This table holds calculated volume per atom and band gap for 8 crystals of space group P3m1 that contain arsenic. The method is AM05, and the program is VASP.

```
crystal       volume per atom (Å³)  band gap (eV)
Ga3AsP2                     20.973           1.24
Al3AsP2                     21.314           1.29
SrAl2GaAs                   23.029           0.00
AlInAsP                     24.203           1.22
In3AsP2                     26.446           0.19
Al2InSb2As                  29.008           0.00
Ga2In4Sb3As3                29.722           0.00
CdHgAsCl                    30.191           0.00
```

Al3AsP2 1.29 eV, Ga3AsP2 1.24 eV, In3AsP2 0.19 eV. Going down the group, the band gap falls at each step. Crystals with a larger band gap mostly have a smaller volume per atom. In3AsP2 and SrAl2GaAs go against this. In3AsP2 has the larger band gap, 0.19 eV to 0.00 eV, while its volume per atom of 26.446 Å³ is larger than the 23.029 Å³ of SrAl2GaAs. Of the crystals here, 4 contain phosphorus. The band gap averages 0.98 eV among them and 0.00 eV among the rest.

These results say nothing about whether every crystal here can actually be made. Some exist only on paper.